## Calculated mean nearest-neighbour distance and formation energy of crystals that contain tantalum

Below are calculated mean nearest-neighbour distance and formation energy for 11 crystals that contain tantalum. The values come from r2SCAN calculations run in GPAW. No calculation is involved in the mean atomic mass. It is fixed by the formula.

| crystal | mean atomic mass (u) | mean nearest-neighbour distance (Å) | formation energy (eV/atom) |
|---|---|---|---|
| LaScTaNbO8 (I-4) | 48.8 | 1.9517 | -3.3792 |
| TaNbS8 (P422) | 53.0 | 2.2567 | -0.6736 |
| LaScTa2O8 (I-4) | 56.1 | 1.9583 | -3.4008 |
| TaNb4VN6 (P-62m) | 57.3 | 2.1852 | -1.3163 |
| Ti3TaSi2Ge2 (Pmmm) | 65.7 | 2.6034 | -0.4009 |
| HfTa4NbSi12 (I222) | 74.0 | 2.5774 | -0.4704 |
| Ta2S5 (C2/m) | 74.6 | 2.2894 | -0.8515 |
| Ta2WMoP4 (Pmm2) | 95.7 | 2.4801 | -0.7704 |
| ZrTa3Si3Ge (Pm) | 98.9 | 2.5324 | -0.4673 |
| TaNbAs2 (Imm2) | 105.9 | 2.6172 | -0.7240 |
| TaV2W (Heusler) | 116.7 | 2.7001 | -0.0155 |

A larger mean nearest-neighbour distance mostly goes with a higher formation energy. TaNbAs2 has a larger mean nearest-neighbour distance than ZrTa3Si3Ge, 2.6172 Å against 2.5324 Å, but a lower formation energy, -0.7240 eV/atom against -0.4673 eV/atom. This runs against the trend. Ta2WMoP4 versus TaNbS8 is a further counterexample: the mean nearest-neighbour distance is larger for Ta2WMoP4 (2.4801 Å against 2.2567 Å), whereas the formation energy is lower for Ta2WMoP4 (-0.7704 eV/atom against -0.6736 eV/atom). TaV2W has the largest mean nearest-neighbour distance in the table (2.7001 Å), and LaScTaNbO8 has the smallest mean nearest-neighbour distance (1.9517 Å).